Electron affinity, ionisation energy and band gap across sheets that contain selenium, computed values

The values in the table are computed ones: the electron affinity, ionisation energy and band gap of 7 sheets that contain selenium, from HSE06 runs in VASP. Before these calculations, the structures had already been relaxed with r2SCAN.

| crystal | electron affinity (eV) | ionisation energy (eV) | band gap (eV) |
|---|---|---|---|
| WSe2 | 3.518 | 5.52 | 2.004 |
| Pt3Se4S2 | 4.217 | 6.26 | 2.047 |
| SnSe2 | 5.068 | 6.58 | 1.514 |
| HfSn2Se6 | 5.427 | 6.45 | 1.026 |
| Hf2Se3S | 4.768 | 6.28 | 1.508 |
| Zr2TeSeS2 | 5.115 | 5.75 | 0.631 |
| Bi2Sb2Te4SeS | 4.372 | 5.48 | 1.109 |

- Sorted from the largest band gap to the smallest band gap, the list starts with Pt3Se4S2 at 2.047 eV and ends with Zr2TeSeS2 at 0.631 eV.
- A smaller band gap is usually found in the crystals with a larger electron affinity, although not in every case.
- The tendency does not hold for SnSe2 and Bi2Sb2Te4SeS. The electron affinity of SnSe2 is larger, 5.068 eV compared with 4.372 eV, but its band gap, 1.514 eV, is larger than that of Bi2Sb2Te4SeS, 1.109 eV.